Band gap, lattice parameter c and volume per atom of crystals of space group P4_2/mnm that contain oxygen

We calculated the band gap, lattice parameter c and volume per atom of 8 crystals of space group P4_2/mnm that contain oxygen with WC, using SIESTA, and collected the results in the table below.

| crystal | band gap (eV) | c (Å) | volume per atom (Å³) |
|---|---|---|---|
| CdO | 0.000 | 3.66 | 16.99 |
| MgO | 3.177 | 3.30 | 12.71 |
| SnO2 | 0.446 | 3.26 | 12.44 |
| ZnO | 0.936 | 3.25 | 12.35 |
| HfO2 | 3.817 | 3.21 | 12.41 |
| CrO2 | 0.000 | 2.90 | 9.32 |
| NiO | 0.000 | 2.84 | 10.86 |
| MoO2 | 0.000 | 2.70 | 10.88 |

As a rule, a larger lattice parameter c comes with a larger volume per atom here, with some exceptions. The tendency does not hold for CrO2 and MoO2. With 2.90 Å, CrO2 has a larger lattice parameter c than MoO2 (2.70 Å), while its volume per atom, 9.32 Å³, is smaller than that of MoO2 (10.88 Å³). By lattice parameter c, CdO comes out on top with 3.66 Å and MoO2 at the bottom with 2.70 Å.